Lattice parameter a and maximum zone-centre phonon frequency without LO shift of crystals of space group P-31m that contain fluorine

For 7 crystals of space group P-31m that contain fluorine we calculated lattice parameter a and maximum zone-centre phonon frequency without LO shift with PBE, using the unnamed plane-wave code, and collected the results in the table.

<table>
<tr><th>crystal</th><th>a (Å)</th><th>max. phonon at Γ, no LO shift (cm⁻¹)</th></tr>
<tr><td>Hg2SnF6</td><td>6.061</td><td>297</td></tr>
<tr><td>Cu2SnF6</td><td>5.322</td><td>363</td></tr>
<tr><td>Ag2SnF6</td><td>5.749</td><td>510</td></tr>
<tr><td>Li2SnF6</td><td>5.045</td><td>531</td></tr>
<tr><td>Li2ZrF6</td><td>5.058</td><td>555</td></tr>
<tr><td>Li2NbF6</td><td>5.025</td><td>569</td></tr>
<tr><td>Li2VF6</td><td>4.937</td><td>571</td></tr>
</table>

Crystals with a larger lattice parameter a mostly have a lower maximum zone-centre phonon frequency without LO shift. Ag2SnF6 and Cu2SnF6 go against this. The lattice parameter a is 5.749 Å for Ag2SnF6 and 5.322 Å for Cu2SnF6, while the maximum zone-centre phonon frequency without LO shift is 510 cm⁻¹ for Ag2SnF6 and 363 cm⁻¹ for Cu2SnF6, so Ag2SnF6 has the higher maximum zone-centre phonon frequency without LO shift despite its larger lattice parameter a.